The numbers below are calculated, not measured. They give formation energy and mean nearest-neighbour distance for 12 crystals of space group Cmcm, from PBE runs in GPAW 26.7.0. The mean atomic mass follows from the formula alone. The calculations don't give it.

```json
[
  {"crystal": "CuI", "formation energy (eV/atom)": 0.02, "mean nearest-neighbour distance (Å)": 2.715, "mean atomic mass (u)": 95.22},
  {"crystal": "Zr2Ag", "formation energy (eV/atom)": 0.00, "mean nearest-neighbour distance (Å)": 3.030, "mean atomic mass (u)": 96.77},
  {"crystal": "NiB", "formation energy (eV/atom)": -0.24, "mean nearest-neighbour distance (Å)": 1.947, "mean atomic mass (u)": 34.75},
  {"crystal": "K2AgAs", "formation energy (eV/atom)": -0.41, "mean nearest-neighbour distance (Å)": 3.000, "mean atomic mass (u)": 65.25},
  {"crystal": "CaGa", "formation energy (eV/atom)": -0.46, "mean nearest-neighbour distance (Å)": 2.938, "mean atomic mass (u)": 54.90},
  {"crystal": "InI", "formation energy (eV/atom)": -0.58, "mean nearest-neighbour distance (Å)": 3.265, "mean atomic mass (u)": 120.86},
  {"crystal": "Ba4BiP", "formation energy (eV/atom)": -0.73, "mean nearest-neighbour distance (Å)": 3.429, "mean atomic mass (u)": 131.55},
  {"crystal": "YSc2N3", "formation energy (eV/atom)": -1.79, "mean nearest-neighbour distance (Å)": 2.251, "mean atomic mass (u)": 36.81},
  {"crystal": "TaSbO5", "formation energy (eV/atom)": -1.86, "mean nearest-neighbour distance (Å)": 1.902, "mean atomic mass (u)": 54.67},
  {"crystal": "SrBiClO2", "formation energy (eV/atom)": -2.02, "mean nearest-neighbour distance (Å)": 2.491, "mean atomic mass (u)": 72.81},
  {"crystal": "TaNbO5", "formation energy (eV/atom)": -2.64, "mean nearest-neighbour distance (Å)": 1.913, "mean atomic mass (u)": 50.55},
  {"crystal": "Na3HfF8", "formation energy (eV/atom)": -2.94, "mean nearest-neighbour distance (Å)": 2.089, "mean atomic mass (u)": 33.29}
]
```

- There is a rough trend. A higher mean atomic mass mostly comes with a larger mean nearest-neighbour distance.
- TaSbO5 and Na3HfF8 go against this. TaSbO5 has the higher mean atomic mass of the two (54.67 u against 33.29 u), but its mean nearest-neighbour distance is smaller: 1.902 Å against 2.089 Å.
- A similar mean atomic mass doesn't mean a similar mean nearest-neighbour distance. CaGa has 54.90 u and TaSbO5 has 54.67 u, yet their mean nearest-neighbour distances are 2.938 Å and 1.902 Å.
- For mean nearest-neighbour distance, Ba4BiP is at the top with 3.429 Å. TaSbO5 is at the bottom with 1.902 Å.